Here are 6 elemental crystals. Their mean nearest-neighbour distance, density of states near the Fermi level and elastic constant C12 were calculated with PBE in VASP.

| crystal | structure | mean nearest-neighbour distance (Å) | DOS within 0.2 eV of the Fermi level (states/eV per atom) | C12 (GPa) |
|---|---|---|---|---|
| Ca | bcc | 3.796 | 1.557 | 17.8 |
| Pb | fcc | 3.565 | 0.519 | 35.1 |
| Li | fcc | 3.053 | 0.499 | 12.9 |
| Li | hcp | 3.052 | 0.490 | 16.2 |
| Si | Pm-3m | 2.531 | 0.432 | 51.6 |
| Ge | diamond | 2.493 | 0.030 | 37.5 |

Ca has the highest density of states near the Fermi level (1.557 states/eV per atom), Ge the lowest (0.030 states/eV per atom). Order the table by the density of states near the Fermi level and the mean nearest-neighbour distance is in the same order too, for all entries.